# Lithium interstitials and their defect formation energy and maximum gap near the Fermi level

Below are the defect formation energy and maximum gap near the Fermi level of 11 lithium interstitials. All values come from LDA calculations run in VASP.

```
crystal,crystal structure,defect,defect formation energy (eV),max. gap near the Fermi level (eV)
ZnCd3S4,Cm,"Li interstitial, cell of 33 atoms",-0.1,1.1
Al2AsP,P-4m2,"Li interstitial, cell of 65 atoms",-0.1,1.1
Si5Ge,C2/m,"Li interstitial, cell of 37 atoms",0.0,0.2
Si7Ge,R3m,"Li interstitial, +1% biaxial strain in the (0001) plane, cell of 33 atoms",0.0,0.3
GaAs,wurtzite,"Li interstitial, cell of 37 atoms",0.1,0.4
Ga3PO7,R3m,"Li interstitial, cell of 34 atoms",0.3,3.6
Ba2SrTi3O9,P4mm,"Li interstitial, cell of 31 atoms",0.3,1.9
MgZnO2,P3m1,"Li interstitial, +1.5% biaxial strain in the (0001) plane, cell of 37 atoms",0.4,1.8
Ba2CaWO6,I4/m,"Li interstitial, cell of 31 atoms",0.8,3.0
Na3ClO,Pm-3m,"Li interstitial, cell of 36 atoms",1.3,2.1
Si3N4,P6_3/m,"Li interstitial, cell of 29 atoms",1.9,4.3
```

As a rule, a higher defect formation energy goes along with a larger maximum gap near the Fermi level in this table. For the Li interstitial in Si5Ge and the Li interstitial in ZnCd3S4, things go the other way: the Li interstitial in Si5Ge leads in defect formation energy with 0.0 eV against −0.1 eV, but its maximum gap near the Fermi level is smaller, at 0.2 eV compared with 1.1 eV. All defects considered here are neutral. Their energies refer to atoms exchanged with the pure elements.